# Films that contain niobium compared by work function and surface energy

Calculations with PBEsol in the unnamed code supplied the work function and surface energy for the 12 films that contain niobium listed here.

| crystal | crystal structure | film | work function (eV) | surface energy (J/m²) |
|---|---|---|---|---|
| NbW8(100) | I4/mmm | 4.8 Å | 4.300 | 4.502 |
| NbB(001) | Cmcm | 7.9 Å | 3.513 | 3.565 |
| HfNbCN(11-20) | R3m | 9.5 Å | 3.407 | 3.077 |
| TiNb2Mo3(110) | P4/mmm | 6.7 Å | 4.682 | 2.718 |
| Nb8In(110) | I4/mmm | 20.8 Å | 4.651 | 2.690 |
| NbRh(101) | P4/mmm | 9.1 Å | 4.667 | 2.494 |
| NbP(110) | I4_1md | 4.7 Å | 4.696 | 2.302 |
| TiNbSi4(110) | F222 | 4.1 Å | 4.194 | 2.170 |
| Nb2SbC(11-20) | P6_3/mmc | 5.0 Å | 4.076 | 2.061 |
| HfTa2Nb2C5(010) | Cm | 8.9 Å | 3.595 | 1.762 |
| LiNb2O5(010) | Pmmn | 6.1 Å | 3.104 | 1.021 |
| NbTe2(010) | C2/m | 7.2 Å | 4.917 | 0.767 |

In this table, the work function and the surface energy show no clear relation to each other. The spread in work function is bounded by LiNb2O5(010), at 3.104 eV, and NbTe2(010), at 4.917 eV. Averaged over the 3 crystals that contain carbon, the work function is 3.693 eV. For the remainder, the average is 4.303 eV.